This table contains 14 crystals that contain vanadium together with their net spin moment per atom and density, each calculated with PBEsol as implemented in SIESTA.

```
crystal          net moment per atom (μB)  density (g/cm³)
V6GaPb (Pm-3)                        0.18             8.37
NbV2Zn (Ama2)                        0.00             7.58
HfVO4 (P-42_1m)                      0.17             7.38
VNi2PtSi4 (Pm)                       0.10             7.24
Nb2VWO8 (Cmm2)                       0.19             6.85
TiTa2VO8 (Cm)                        0.21             6.42
V3WO8 (C2/m)                         0.39             6.31
VWO5 (Amm2)                          0.11             6.00
TiTaNbVO8 (Cm)                       0.21             5.45
ZrVO4 (Pc)                           0.17             5.41
NbV3O8 (C2/m)                        0.33             5.06
VOF (Pnma)                           0.67             4.91
VOF (R-3)                            0.67             4.48
VHI (P6_3/mmc)                       1.00             4.38
```

With some exceptions, the crystals with a larger net spin moment per atom are those with a lower density. One deviation concerns TiTa2VO8 and ZrVO4: with 0.21 μB against 0.17 μB, TiTa2VO8 has the larger net spin moment per atom, yet its density, 6.42 g/cm³, is higher than the 5.41 g/cm³ of ZrVO4.

The same deviation occurs for V6GaPb relative to VNi2PtSi4. The larger net spin moment per atom belongs to V6GaPb (0.18 μB vs. 0.10 μB), but its density is higher (8.37 g/cm³ vs. 7.24 g/cm³). The highest density in the table is found for V6GaPb, with 8.37 g/cm³. The lowest density is that of VHI, with 4.38 g/cm³.